# Computed volume per atom, band gap and density of crystals of space group C2/m that contain germanium

This page collects the volume per atom, band gap and density of 17 crystals of space group C2/m that contain germanium, as calculated with PBEsol in Quantum ESPRESSO 7.5.

| crystal | volume per atom (Å³) | band gap (eV) | density (g/cm³) |
|---|---|---|---|
| Pt3Ge | 15.0 | 0.00 | 18.2 |
| WMo2Si2Ge4 | 14.3 | 0.00 | 9.3 |
| Cd2Ge3 | 20.3 | 0.00 | 7.3 |
| BaNi2GeAs | 19.5 | 0.00 | 6.9 |
| Zn2GeSnO6 | 11.5 | 1.54 | 6.1 |
| ZnGeO3 | 10.5 | 1.62 | 5.9 |
| Ga4GeO8 | 10.9 | 2.28 | 5.6 |
| Zr3GeO8 | 11.8 | 2.24 | 5.5 |
| Li2CdGeO4 | 10.2 | 2.00 | 5.3 |
| SiGeO4 | 8.6 | 2.96 | 5.3 |
| Zr2TiGeO8 | 11.3 | 1.48 | 5.3 |
| Mg2Ge3O8 | 10.4 | 3.30 | 4.8 |
| Ge2OF5 | 11.5 | 3.32 | 4.6 |
| Li2MgGeO4 | 8.8 | 3.52 | 4.1 |
| Al4GeO8 | 10.0 | 3.90 | 3.9 |
| Al8Ge3C3 | 15.8 | 0.00 | 3.5 |
| Mg2Zn2SiGeS8 | 18.9 | 0.00 | 3.4 |

Broadly speaking, crystals whose band gap is larger mostly have a smaller volume per atom. Comparing Ge2OF5 and Li2CdGeO4 shows an exception. The band gap is larger for Ge2OF5 (3.32 eV) than for Li2CdGeO4 (2.00 eV). The volume per atom, however, is larger for Ge2OF5 (11.5 Å³) than for Li2CdGeO4 (10.2 Å³). Another counter-example: although Zr3GeO8 has a larger band gap than Zr2TiGeO8 (2.24 eV and 1.48 eV respectively), its volume per atom is larger, at 11.8 Å³ compared with 11.3 Å³. Of the crystals in the table, 11 contain oxygen. Their mean volume per atom is 10.5 Å³, while that of the others is 17.3 Å³. As is usual with PBEsol, the calculated band gaps are likely to be smaller than the measured values.